### Calculated mean nearest-neighbour distance, maximum zone-centre phonon frequency without LO shift and minimum optical phonon frequency for crystals that contain bromine

The table lists mean nearest-neighbour distance, maximum zone-centre phonon frequency without LO shift and minimum optical phonon frequency for 9 crystals that contain bromine. We compute every value with r2SCAN, running VASP.

| crystal | structure | mean nearest-neighbour distance (Å) | max. phonon at Γ, no LO shift (cm⁻¹) | min. optical phonon at Γ (cm⁻¹) |
|---|---|---|---|---|
| Sc3C2Br | P-3m1 | 2.386 | 613.89 | 82.1 |
| BaIBr | half-Heusler | 3.498 | 92.98 | 78.6 |
| CsSn2AsBr2 | P-6m2 | 3.185 | 157.33 | 36.8 |
| InBi2BrO4 | P4/mmm | 2.392 | 552.61 | 36.5 |
| CaBr2 | Pnnm | 2.900 | 211.08 | 34.7 |
| RbHgBr3 | cubic perovskite | 3.020 | 148.72 | 24.1 |
| RbPbBr3 | cubic perovskite | 3.203 | 97.20 | -30.6 |
| KSnPBr2 | P-6m2 | 2.785 | 352.28 | -214.1 |
| InP2BrO4 | P4/mmm | 2.139 | 603.75 | -462.5 |

- If we compare any two crystals, the one with the larger mean nearest-neighbour distance most often has the lower maximum zone-centre phonon frequency without LO shift.
- One exception shows up with Sc3C2Br and InP2BrO4: Sc3C2Br has the larger mean nearest-neighbour distance (2.386 Å against 2.139 Å), and still its maximum zone-centre phonon frequency without LO shift is higher, 613.89 cm⁻¹ against 603.75 cm⁻¹.
- If we scan the mean nearest-neighbour distance column, BaIBr comes out on top and InP2BrO4 ends up at the bottom.

Here we follow the usual convention: the table gives imaginary phonon frequencies as negative values. Where one appears, the structure is not stable in this form.